## Effective electron mass and effective hole mass for a set of crystals that contain aluminium

The following values of effective electron mass and effective hole mass were calculated for 10 crystals that contain aluminium with LDA, using VASP 6.6.1. Prior to these calculations, the structures were relaxed with PBE+D3(BJ). The mean atomic mass is not a calculated result but follows from the formula.

| crystal | electron mass (mₑ) | hole mass (mₑ) | mean atomic mass (u) |
|---|---|---|---|
| Al4TeSeS2 (P3m1) | 0.64 | 0.30 | 47.3 |
| AlS (P6_3mc) | 0.55 | 0.58 | 29.5 |
| Al8Te3Se3S2 (P3m1) | 0.52 | 0.32 | 56.2 |
| Al2SeS (P-6m2) | 0.48 | 0.47 | 41.2 |
| AlAgCl4 (C2/m) | 0.37 | 2.80 | 46.1 |
| ZnAl2P2I2 (Fmm2) | 0.32 | 0.62 | 62.2 |
| AlGaTe2 (P3m1) | 0.28 | 0.22 | 88.0 |
| Al2Ga9InSe12 (P31m) | 0.10 | 0.21 | 72.7 |
| AlGaIn2TeSe3 (Cm) | 0.10 | 0.16 | 86.4 |
| AlGa9In2Se12 (P31m) | 0.09 | 0.18 | 76.3 |

Al4TeSeS2 shows the largest effective electron mass, 0.64 mₑ, while AlGa9In2Se12 shows the smallest effective electron mass, 0.09 mₑ. Crystals with a larger effective electron mass tend to have a lower mean atomic mass.

Al4TeSeS2 and Al2SeS run against this tendency: Al4TeSeS2 has the larger effective electron mass (0.64 mₑ against 0.48 mₑ), yet its mean atomic mass is higher (47.3 u against 41.2 u). For the 3 crystals that contain indium, the mean effective electron mass is 0.10 mₑ. For the remaining crystals it is 0.45 mₑ.

The results do not indicate which of these crystals can actually be made. Some of them have so far only been proposed on paper.